## Crystals that contain rhodium compared by densities of states near the Fermi level

The table lists the densities of states near the Fermi level of 17 crystals that contain rhodium, calculated with PBEsol in Quantum ESPRESSO. Structural relaxation had been carried out beforehand with PBE. The mean atomic mass is not a calculated result. It follows from the formula.

```
crystal             mean atomic mass (u)  DOS within 0.2 eV of the Fermi level (states/eV per atom)
Ca2VRhO6 (P4/mmm)                     33                                                       0.45
RhO2 (rutile)                         45                                                       0.65
Al3CuRh (P-3m1)                       49                                                       0.27
Al2NiRh (P4/mmm)                      54                                                       0.44
Cr6RhRuN2 (P4/mmm)                    54                                                       1.30
Al3NiRhRu (P4mm)                      57                                                       0.28
Li2ScVRh4 (R-3m)                      65                                                       0.60
LaRhSi3 (I4mm)                        65                                                       0.36
Cu2Rh (I4/mmm)                        77                                                       1.09
CoRh (R-3m)                           81                                                       1.42
CoRh (CsCl type)                      81                                                       1.51
Al4NiRhIr2 (P4mm)                     82                                                       0.42
Al2RhIr (P4/mmm)                      87                                                       0.27
RhGe (wurtzite)                       88                                                       0.52
RhGe (zinc blende)                    88                                                       0.41
Cu3Rh3Sn2 (R-3m)                      92                                                       0.66
Rh6GePb (P-6m2)                      112                                                       0.85
```

A similar mean atomic mass need not mean a similar density of states near the Fermi level: CoRh (R-3m) and Al4NiRhIr2 have mean atomic masses of 81 u and 82 u but densities of states near the Fermi level of 1.42 states/eV per atom and 0.42 states/eV per atom. No clear link between the mean atomic mass and the density of states near the Fermi level can be seen here. For the 5 crystals that contain aluminium, the mean density of states near the Fermi level is 0.34 states/eV per atom. The remaining crystals give 0.82 states/eV per atom.